Computed change in volume per atom, substitution energy and distance to the site's neighbours of selected point defects in crystals that contain copper

I calculated the change in volume per atom, substitution energy and distance to the site's neighbours for 11 point defects in crystals that contain copper with PBEsol, using VASP, and list the results below.

| crystal | crystal structure | defect | change in volume (%) | substitution energy (eV) | mean distance to neighbours (Å) |
|---|---|---|---|---|---|
| LaCuSeO | P4/nmm | Zr-doped, cell of 32 atoms | -1.7 | 2.21 | 2.063 |
| AlCuO2 | P6_3/mmc | S-doped, cell of 32 atoms | 4.5 | 4.70 | 2.159 |
| ScCuTeS | Pmm2 | Ti-doped, cell of 32 atoms | -0.9 | 1.37 | 2.332 |
| TaCu2AgSe4 | P-42m | Mo-doped, cell of 32 atoms | -0.5 | 1.99 | 2.424 |
| ZnCu | CsCl type | Li-doped, cell of 32 atoms | -0.1 | 0.01 | 2.530 |
| Cu4Pd | P4_2/m | Zn-doped, cell of 40 atoms | 0.4 | -0.65 | 2.603 |
| CuI | wurtzite | Mn-doped, cell of 36 atoms | 0.9 | 1.45 | 2.655 |
| Cu2ZnSnSe4 | I-42m | Na-doped, cell of 32 atoms | 0.2 | 0.73 | 2.714 |
| TaAl5CuMo | P4/mmm | Sn-doped, cell of 32 atoms | 1.2 | 0.41 | 2.846 |
| MgCu4Sn | F-43m | Al-doped, cell of 24 atoms | -0.7 | 0.53 | 2.902 |
| NaCu2 | cubic Laves | La-doped, cell of 24 atoms | 2.5 | -0.90 | 3.050 |

I find the largest value of substitution energy for S-doped AlCuO2, 4.70 eV, and the smallest for La-doped NaCu2, -0.90 eV. Where the distance to the site's neighbours is larger, the substitution energy tends to be lower. Na-doped Cu2ZnSnSe4 and Li-doped ZnCu go against this: Na-doped Cu2ZnSnSe4 has the larger distance to the site's neighbours of the two (2.714 Å against 2.530 Å), yet its substitution energy is higher (0.73 eV against 0.01 eV).